For 7 crystals of space group R-3, the minimum direct gaps were calculated with LDA, using SIESTA, and the results are collected in the following table. These calculations start from structures that had already been relaxed with r2SCAN. The mean atomic mass given in the table is not a result of the calculations but follows directly from the formula.

<table>
<tr><th>crystal</th><th>mean atomic mass (u)</th><th>minimum direct gap (eV)</th></tr>
<tr><td>SrHfO3</td><td>62.8</td><td>4.57</td></tr>
<tr><td>Ca3WO6</td><td>40.0</td><td>3.24</td></tr>
<tr><td>Li2TaNbO6</td><td>38.4</td><td>2.89</td></tr>
<tr><td>ZnGeO3</td><td>37.2</td><td>2.64</td></tr>
<tr><td>TaNbH2O6</td><td>37.2</td><td>2.57</td></tr>
<tr><td>Na2TaNbO6</td><td>41.6</td><td>2.24</td></tr>
<tr><td>TaNbAg2O6</td><td>58.6</td><td>1.50</td></tr>
</table>

No clear relation between the mean atomic mass and the minimum direct gap is evident in this table.